**Results for crystals of three elements: formation energy, minimum direct gap and Young's modulus**

The table lists formation energy, minimum direct gap and Young's modulus for 11 crystals of three elements, calculated with PBEsol in VASP 6.6.1. The mean atomic mass depends only on the formula of a crystal and is therefore not part of the calculated results.

| crystal | formation energy (eV/atom) | minimum direct gap (eV) | Young's modulus (GPa) | mean atomic mass (u) |
|---|---|---|---|---|
| Cs3P2Cl9 (P-3m1) | -1.317 | 2.0 | 20 | 55.7 |
| Lu2HgS4 (spinel) | -1.561 | 0.2 | 63 | 97.0 |
| RbCdF3 (cubic perovskite) | -2.432 | 4.6 | 66 | 51.0 |
| Mg2PI (R-3m) | -0.844 | 1.4 | 67 | 51.6 |
| LiYSe2 (R-3m) | -1.722 | 2.6 | 70 | 63.4 |
| Rb2Hf2O5 (P4/mmm) | -2.847 | 1.9 | 118 | 67.5 |
| TaSbO4 (Cmmm) | -2.125 | 0.8 | 166 | 61.1 |
| ZrNF (half-Heusler) | -2.419 | 3.8 | 195 | 41.4 |
| Mg2SiO4 (spinel) | -2.880 | 4.9 | 294 | 20.1 |
| Al2InN3 (I4/mmm) | -0.675 | 3.1 | 361 | 35.1 |
| BPC2 (P222_1) | 0.180 | 0.6 | 594 | 16.5 |

Crystals with a higher Young's modulus tend to have a lower mean atomic mass, though not in every case. A departure from this pattern is seen for Rb2Hf2O5 and Cs3P2Cl9. Their Young's moduli are 118 GPa and 20 GPa, so Rb2Hf2O5 has the higher Young's modulus, but the mean atomic masses are 67.5 u and 55.7 u, so the mean atomic mass of Rb2Hf2O5 is higher. The highest Young's modulus in the table belongs to BPC2 (594 GPa), the lowest to Cs3P2Cl9 (20 GPa).